We calculated the density of states near the Fermi level and mean nearest-neighbour distance of 7 crystals that contain tellurium. The method was PBEsol, and the runs were done in VASP.

| crystal | DOS within 0.2 eV of the Fermi level (states/eV per atom) | mean nearest-neighbour distance (Å) |
|---|---|---|
| Li2Sb2Te3O3 (R3) | 0.101 | 2.3479 |
| InCdTeSe (P4/mmm) | 0.222 | 2.9257 |
| Cd3Te2S (I4/mmm) | 0.246 | 2.7784 |
| Hg2SnTeSe2 (Imm2) | 0.297 | 2.8557 |
| Cd4TeSe3 (Pm-3m) | 0.306 | 2.8689 |
| Al4Te3 (R-3m) | 0.370 | 2.8583 |
| CuGe4Te2Se3 (I4mm) | 0.402 | 2.6183 |

Put the density of states near the Fermi level next to the mean nearest-neighbour distance. No clear pattern shows up in this set. In the table, CuGe4Te2Se3 has the highest density of states near the Fermi level. That value is 0.402 states/eV per atom. At the other end sits Li2Sb2Te3O3, with 0.101 states/eV per atom.